### Palladium-doped crystals, computed change in volume per atom, distance to the site's neighbours and substitution energy

The table lists change in volume per atom, distance to the site's neighbours and substitution energy for 12 palladium-doped crystals, calculated with PET-MAD-S 1.6 in UPET.

```
crystal     crystal structure                      defect  change in volume (%)  mean distance to neighbours (Å)  substitution energy (eV)
ZrCdCu2               Heusler  Pd-doped, cell of 32 atoms                   0.8                            2.797                      -0.7
Ti2NiPtSi2             Pmn2_1  Pd-doped, cell of 24 atoms                  -0.1                            2.707                       0.7
TaCo2Ir                P4/mmm  Pd-doped, cell of 32 atoms                   0.0                            2.642                       0.6
CoPtSi2                Pmn2_1  Pd-doped, cell of 32 atoms                  -0.2                            2.577                       0.5
RuO2                 P4_2/mnm  Pd-doped, cell of 24 atoms                   0.7                            2.047                       2.0
LaInCu2               Heusler  Pd-doped, cell of 32 atoms                   0.4                            2.993                      -0.9
AgAu7                   Fm-3m  Pd-doped, cell of 32 atoms                  -0.5                            2.905                      -0.3
Cu                        fcc  Pd-doped, cell of 27 atoms                   1.4                            2.574                      -0.3
ZrO2                 P4_2/nmc  Pd-doped, cell of 48 atoms                   0.3                            2.015                      11.0
Ca4Ag2PbBi               R-3m  Pd-doped, cell of 32 atoms                  -0.8                            3.483                      -0.4
Zr3Au                   Pm-3n  Pd-doped, cell of 32 atoms                  -0.3                            3.076                       0.3
NiRuSi2                P4/mmm  Pd-doped, cell of 32 atoms                   0.9                            2.712                       1.5
```

The table shows distance to the site's neighbours falling as substitution energy rises. Crystals with a higher substitution energy mostly have a smaller distance to the site's neighbours. The tendency does not hold for Pd-doped NiRuSi2 and Pd-doped Cu. Despite a higher substitution energy (1.5 eV against -0.3 eV), Pd-doped NiRuSi2 has a larger distance to the site's neighbours, 2.712 Å against 2.574 Å.

Defects are neutral, and the pure elements serve as the source and sink for exchanged atoms.